The table lists the surface energy, work function, mean nearest-neighbour distance and density of states near the Fermi level of 15 films with (110) faces that contain palladium. All values were calculated with PBEsol in Quantum ESPRESSO.

| crystal | crystal structure | film | surface energy (J/m²) | work function (eV) | mean nearest-neighbour distance (Å) | DOS within 0.2 eV of the Fermi level (states/eV per atom) |
|---|---|---|---|---|---|---|
| InPd(110) | CsCl type | 9.2 Å | 0.9 | 4.570 | 2.75 | 0.39 |
| Li2InPd(110) | F-43m | 8.9 Å | 1.0 | 4.004 | 2.66 | 0.48 |
| Li2GaPd(110) | F-43m | 6.4 Å | 1.1 | 3.649 | 2.51 | 0.50 |
| AlPd(110) | CsCl type | 10.8 Å | 1.4 | 4.843 | 2.58 | 0.34 |
| Zn2PdPt(110) | Pmmm | 6.6 Å | 1.5 | 4.970 | 2.58 | 0.35 |
| MnPd(110) | CsCl type | 8.7 Å | 1.6 | 4.607 | 2.62 | 0.56 |
| Mn2PdPt(110) | Pmmm | 6.6 Å | 1.6 | 4.686 | 2.61 | 0.52 |
| HfAlPd(110) | half-Heusler | 4.3 Å | 1.8 | 4.014 | 2.54 | 1.22 |
| Zr2ZnPd(110) | P4/mmm | 9.5 Å | 1.8 | 4.304 | 2.81 | 1.23 |
| CoNiPd2(110) | Pmmm | 4.3 Å | 1.9 | 5.181 | 2.47 | 1.51 |
| Fe2PdPt(110) | Pmmm | 8.7 Å | 2.1 | 5.008 | 2.60 | 0.91 |
| PdPt(110) | P4/mmm | 17.5 Å | 2.1 | 5.503 | 2.73 | 1.84 |
| Fe3Pd(110) | Fm-3m | 6.2 Å | 2.2 | 4.837 | 2.49 | 1.00 |
| CoNi2Pd2(110) | I4mm | 5.6 Å | 2.2 | 4.958 | 2.46 | 1.57 |
| PdPt3Mo2(110) | Pmm2 | 6.7 Å | 2.3 | 5.196 | 2.66 | 0.82 |

The surface energy ranges from 0.9 J/m² for InPd(110) to 2.3 J/m² for PdPt3Mo2(110). Where the density of states near the Fermi level is higher, the surface energy is mostly higher too. CoNiPd2(110) and PdPt3Mo2(110) break the tendency. With 1.51 states/eV per atom, the density of states near the Fermi level of CoNiPd2(110) is higher than the 0.82 states/eV per atom of PdPt3Mo2(110). Its surface energy, 1.9 J/m², is lower than the 2.3 J/m² of PdPt3Mo2(110). The tendency fails for Zr2ZnPd(110) and Fe2PdPt(110) too. With 1.23 states/eV per atom against 0.91 states/eV per atom, Zr2ZnPd(110) has the higher density of states near the Fermi level. Its surface energy, 1.8 J/m², is lower than the 2.1 J/m² found for Fe2PdPt(110).